Table of band gap and surface energy for films that contain gallium

The calculations covered 12 films that contain gallium. They were done in the unnamed plane-wave code with PBEsol. The table records the band gap and surface energy for each.

| crystal | crystal structure | film | band gap (eV) | surface energy (J/m²) |
|---|---|---|---|---|
| CeGaNi2As(100) | I4mm | 6.1 Å | 0.00 | 1.61 |
| AlGa3PN3(010) | Cm | 6.7 Å | 1.61 | 0.92 |
| Ga4BSb2As3(11-20) | R3m | 8.0 Å | 0.49 | 0.61 |
| Al2GaP3(11-20) | P3m1 | 5.8 Å | 0.38 | 1.02 |
| Ga3InSbAs3(010) | Cm | 6.2 Å | 0.16 | 0.59 |
| GaAgBrN(11-20) | R3m | 10.0 Å | 0.70 | 0.31 |
| Zr2Ga(100) | I4/mcm | 6.6 Å | 0.00 | 2.22 |
| Ti2GaPt2Sb(110) | I-42d | 6.4 Å | 0.00 | 1.84 |
| AlGa2N3(100) | Imm2 | 6.3 Å | 1.91 | 2.09 |
| GaInO3(001) | C2/m | 11.8 Å | 0.61 | 1.43 |
| AlGaIn2As4(010) | Cm | 8.3 Å | 1.04 | 0.61 |
| GaBiO3(001) | Pcca | 19.8 Å | 1.90 | 1.29 |

No clear pattern connected band gap with surface energy among these crystals. The surface energy was highest for Zr2Ga(100) (2.22 J/m²) and lowest for GaAgBrN(11-20) (0.31 J/m²).